## Crystals that contain iron: c-axis Drude plasma energy and transverse speed of sound

This memo covers 11 crystals that contain iron. Their c-axis Drude plasma energy and transverse speed of sound were calculated with VASP using PBEsol, and the results are tabulated below.

| crystal | structure | c-axis Drude plasma energy (eV) | transverse speed of sound (km/s) |
|---|---|---|---|
| FePd | P4/mmm | 6.3 | 3.0 |
| FeNi | P4/mmm | 6.2 | 3.4 |
| FePt | P4/mmm | 6.1 | 2.7 |
| FeNiPt2 | P4/mmm | 5.8 | 2.6 |
| FeCoNi | I4mm | 5.7 | 3.0 |
| MnFe2Co | P3m1 | 5.7 | 4.3 |
| FePd | WC type | 5.0 | 2.7 |
| Al3FeNi2 | P-3m1 | 4.4 | 3.1 |
| MnFeNi | P3m1 | 3.7 | 3.9 |
| SrFe2As2 | I4/mmm | 3.0 | 2.7 |
| BaFe2As2 | I4/mmm | 2.1 | 2.6 |

The transverse speed of sound decreases steadily down the group: FeNi 3.4 km/s, FePd (P4/mmm) 3.0 km/s, FePt 2.7 km/s. For this set of crystals, knowing the c-axis Drude plasma energy gives little guide to the transverse speed of sound. FeNiPt2 and MnFe2Co have nearly the same c-axis Drude plasma energy (5.8 eV and 5.7 eV) but clearly different transverse speeds of sound (2.6 km/s and 4.3 km/s).